The table lists the volume per atom and density of 13 crystals that contain tin, calculated with PBE in VASP. The mean atomic mass follows directly from each formula.

| crystal | volume per atom (Å³) | density (g/cm³) | mean atomic mass (u) |
|---|---|---|---|
| Mg5SnN2 (P3m1) | 17.27 | 3.2 | 33.5 |
| Zn2SnN3 (R-3m) | 21.03 | 3.8 | 48.6 |
| Si2Sn (Cmmm) | 22.24 | 4.4 | 58.3 |
| Sn2C (P-3m1) | 20.86 | 6.6 | 83.1 |
| Ga2SnSe (P-3m1) | 23.37 | 6.0 | 84.3 |
| CoSn (zinc blende) | 23.51 | 6.3 | 88.8 |
| SnSe2 (P4_2/nmc) | 38.44 | 4.0 | 92.2 |
| Sn2TeO (P6/mmm) | 25.68 | 6.2 | 95.3 |
| Hf3SnS4 (Pmmm) | 19.25 | 8.4 | 97.8 |
| Sn2TeS (I4mm) | 31.74 | 5.2 | 99.3 |
| GeSn3Se (P4mm) | 29.36 | 5.7 | 101.5 |
| GeSnTe3 (P3m1) | 31.02 | 6.1 | 114.8 |
| TaSnBr (Pmmm) | 26.88 | 7.8 | 126.5 |

The largest volume per atom in the table belongs to SnSe2, 38.44 Å³, the smallest to Mg5SnN2, 17.27 Å³. Crystals with a higher mean atomic mass mostly have a larger volume per atom as well. Against this tendency, Hf3SnS4 has a higher mean atomic mass than Ga2SnSe (97.8 u against 84.3 u) and yet a smaller volume per atom (19.25 Å³ against 23.37 Å³). TaSnBr is a further exception: its mean atomic mass is higher than that of SnSe2 (126.5 u against 92.2 u), yet its volume per atom is smaller (26.88 Å³ against 38.44 Å³).